Calculated mean nearest-neighbour distance and density for crystals that contain antimony

We calculated the mean nearest-neighbour distance and density of 6 crystals that contain antimony with PET-OMat-S in UPET 0.3.1, and the table collects the results. Unlike the other columns, the mean atomic mass comes directly from the formula, not from the calculations.

```
crystal            mean nearest-neighbour distance (Å)  density (g/cm³)  mean atomic mass (u)
Ga2SbP (Pmc2_1)                                 2.4694              4.8                    73
ScPb2SbO6 (Fm-3m)                               2.1871              8.2                    68
AlB6Sb7 (Cm)                                    2.3159              5.6                    67
AlGaSbP (Pm)                                    2.4644              4.1                    62
K2CuSbCl6 (Fm-3m)                               2.7502              2.9                    48
B4SbN3 (P-43m)                                  1.7582              4.9                    26
```

Crystals with a higher density mostly have a smaller mean nearest-neighbour distance. The tendency does not hold for Ga2SbP and AlGaSbP. Although Ga2SbP has the higher density, 4.8 g/cm³ compared with 4.1 g/cm³, its mean nearest-neighbour distance of 2.4694 Å is larger than the 2.4644 Å of AlGaSbP. Among these crystals, B4SbN3 has the smallest mean nearest-neighbour distance, 1.7582 Å, while that of K2CuSbCl6 is largest, 2.7502 Å.